For 13 crystals that contain gallium, we calculated the band gaps with PBE+D3(BJ), using Quantum ESPRESSO, and the results are collected in the table below. The calculations start from structures that had already been relaxed with PBE. The column for mean atomic mass is derived from each formula and does not depend on the calculations.

| crystal | mean atomic mass (u) | band gap (eV) |
|---|---|---|
| LuAlGaInO6 (Cm) | 48 | 2.3 |
| Al2GaInO6 (Cm) | 33 | 2.1 |
| GaAlP2 (P3m1) | 40 | 1.6 |
| AlGaAsP (I2_12_12_1) | 51 | 1.3 |
| GaInO3 (R3m) | 47 | 1.2 |
| GaN (NiAs type) | 42 | 1.1 |
| Ga2AsP (R3m) | 61 | 0.7 |
| GaInP2 (R3m) | 62 | 0.5 |
| Ga2AsP (P2_1/m) | 61 | 0.4 |
| AlGaIn3Sb5 (Cm) | 105 | 0.0 |
| Ga5SbAs2P2 (R3m) | 68 | 0.0 |
| Al2GaInSe6 (R3) | 71 | 0.0 |
| AlGa2InSb4 (R3m) | 96 | 0.0 |

Crystals with a larger band gap tend to have a lower mean atomic mass. An exception is LuAlGaInO6: its band gap is larger than that of GaAlP2 (2.3 eV against 1.6 eV), yet its mean atomic mass is higher (48 u against 40 u). Of the entries, 3 crystals contain oxygen, and their mean band gap is 1.9 eV, whereas the remaining crystals average 0.6 eV.

Calculations with PBE+D3(BJ) generally underestimate band gaps compared with measured ones.